PBE+D3(BJ) calculations in GPAW give the density and maximum zone-centre phonon frequency without LO shift of the 11 crystals that contain carbon listed here.

| crystal | structure | density (g/cm³) | max. phonon at Γ, no LO shift (cm⁻¹) |
|---|---|---|---|
| Si4GeC7 | P-6 | 2.87 | 1148.2 |
| Si2CO2 | I-4m2 | 3.07 | 954.7 |
| SiC | rock salt | 4.08 | 432.3 |
| VSbC2 | R3m | 5.13 | 701.9 |
| As2TeC2 | P-3m1 | 6.28 | 593.6 |
| Sn2CO2 | I-4m2 | 6.45 | 637.8 |
| VBiC2 | P6_3mc | 7.10 | 718.4 |
| VBiC2 | R3m | 7.17 | 707.5 |
| NbBiC2 | R3m | 7.42 | 703.9 |
| Pb2CO2 | I-4m2 | 9.28 | 541.6 |
| TaBiC2 | R3m | 9.31 | 730.2 |

TaBiC2 has the highest density, 9.31 g/cm³, and Si4GeC7 the lowest, 2.87 g/cm³. Here the maximum zone-centre phonon frequency without LO shift says little about the density. The 3 crystals that contain silicon have a mean density of 3.34 g/cm³, the others one of 7.27 g/cm³.